## Table of effective hole mass, band gap, volume per atom and effective electron mass for crystals that contain iodine

Each row is one of 6 crystals that contain iodine. The columns give the effective hole mass, band gap, volume per atom and effective electron mass. These are calculated values, obtained with PBE+D3(BJ) in VASP 6.6.1.

```
crystal            hole mass (mₑ)  band gap (eV)  volume per atom (Å³)  electron mass (mₑ)
CsPbICl2 (P4/mmm)           0.168           1.50                 40.70                0.18
InTeI (P2_1/c)              0.580           0.93                 35.22                1.07
ZrZnI6 (R3)                 0.654           1.38                 36.26                0.64
HgPbI4 (R-3m)               0.781           1.17                 38.76                0.46
LiAuI4 (P2_1/c)             0.992           0.50                 31.93                0.61
Mg2PbI3Br3 (Pm)             1.426           2.37                 32.73                0.83
```

Crystals with a larger effective hole mass mostly have a smaller volume per atom. There are exceptions. HgPbI4 is an exception. Its effective hole mass is larger than that of InTeI (0.781 mₑ against 0.580 mₑ). Yet its volume per atom is larger: 38.76 Å³ against 35.22 Å³. 3 crystals in the table contain lead. Their mean volume per atom is 37.40 Å³, against 34.47 Å³ for the rest.